# Calculated layer spacing and electron affinity of sheets that contain selenium

Below are 10 sheets that contain selenium. Their layer spacing and electron affinity come from PBE+D3(BJ) calculations run in VASP.

```
crystal,form,layer spacing (Å),electron affinity (eV)
GaSe,"turned 180°, Se over Se",8.595,3.91
MoSe2,"turned 180°, Se over Se",6.977,3.87
WSe2,2 layers,6.406,3.66
WMoSe3S,2 layers,6.382,4.08
WMoSe2S2,2 layers,6.259,3.99
Hf2SnSe3S3,2 layers,6.015,5.52
GeSn2Se6,2 layers,6.004,5.45
Sn2Se3S,2 layers,5.998,5.27
HfSn2SeS5,2 layers,5.912,5.57
Sn2SeS3,2 layers,5.892,5.22
```

- Of the crystals in the table, GaSe has the largest layer spacing, 8.595 Å, and Sn2SeS3 the smallest, 5.892 Å.
- On the whole, the electron affinity falls as the layer spacing rises: where the layer spacing is larger, the electron affinity tends to be smaller.
- One case against the tendency: Hf2SnSe3S3 has a layer spacing of 6.015 Å and Sn2SeS3 one of 5.892 Å, but the electron affinity of Hf2SnSe3S3 (5.52 eV) is larger than that of Sn2SeS3 (5.22 eV).
- The mean layer spacing is 5.964 Å for the 5 crystals that contain tin and 6.924 Å for those that do not.